This table contains 6 crystals of four elements together with their maximum atomic spin moment and formation energy. None of the values were taken from elsewhere, since I calculated all of them with rVV10 in VASP. These results do not show that each crystal can be made. Some of them exist only on paper.

```
crystal     structure  max. spin moment of an atom (μB)  formation energy (eV/atom)
TiCrBr2O2        Pmm2                               3.0                       −1.99
Ti2MnSe2S4       P3m1                               2.9                       −1.07
ZrVMo2Se8       P-3m1                               1.2                       −0.62
PtMoSeS3           Pm                               0.1                       −0.43
TiVP2Te6           C2                               1.9                       −0.14
TiSi3SnC3        P3m1                               0.2                        0.05
```

Of all the crystals in the table, TiSi3SnC3 has the highest formation energy (0.05 eV/atom) and TiCrBr2O2 the lowest (−1.99 eV/atom). Crystals with a larger maximum atomic spin moment mostly have a lower formation energy, though this is a tendency and not a strict rule. I noticed at least one case that does not fit. With 1.9 μB, the maximum atomic spin moment of TiVP2Te6 is larger than the 1.2 μB of ZrVMo2Se8, but the formation energy of TiVP2Te6 is higher, at −0.14 eV/atom against −0.62 eV/atom.